### Films with (11-20) faces: computed band gap, electron affinity, surface energy and ionisation energy

The table below lists band gap, electron affinity, surface energy and ionisation energy for 9 films with (11-20) faces, all calculated with PBE in GPAW.

| crystal | crystal structure | film | band gap (eV) | electron affinity (eV) | surface energy (J/m²) | ionisation energy (eV) |
|---|---|---|---|---|---|---|
| MgZnO2(11-20) | R-3m | 4.6 Å | 0.238 | 4.1 | 1.813 | 4.356 |
| YInP2(11-20) | R-3m | 4.0 Å | 1.122 | 3.7 | 0.640 | 4.790 |
| CdHg2S3(11-20) | P3m1 | 4.2 Å | 1.476 | 4.3 | 0.175 | 5.739 |
| Li3P(11-20) | P6_3/mmc | 4.2 Å | 0.819 | 2.3 | 0.578 | 3.090 |
| GaIn2Sb2As(11-20) | P3m1 | 9.0 Å | 0.768 | 3.9 | 0.367 | 4.702 |
| HgAs2O6(11-20) | P-31m | 9.9 Å | 1.774 | 5.3 | 0.413 | 7.100 |
| InN(11-20) | wurtzite | 7.1 Å | 0.528 | 4.8 | 1.245 | 5.365 |
| PbAs2O6(11-20) | P-31m | 5.0 Å | 3.280 | 3.6 | 0.350 | 6.835 |
| Al3InP4(11-20) | P3m1 | 4.0 Å | 2.151 | 3.7 | 0.593 | 5.869 |

For ionisation energy, the range runs from 3.090 eV for Li3P(11-20) up to 7.100 eV for HgAs2O6(11-20). In most cases a larger band gap goes along with a higher ionisation energy.

The trend breaks for Li3P(11-20) and InN(11-20). With 0.819 eV against 0.528 eV, the band gap of Li3P(11-20) is larger, while its ionisation energy of 3.090 eV is lower than the 5.365 eV of InN(11-20). For ionisation energy, the mean is 6.212 eV across the 3 crystals that contain arsenic and 4.868 eV across the others.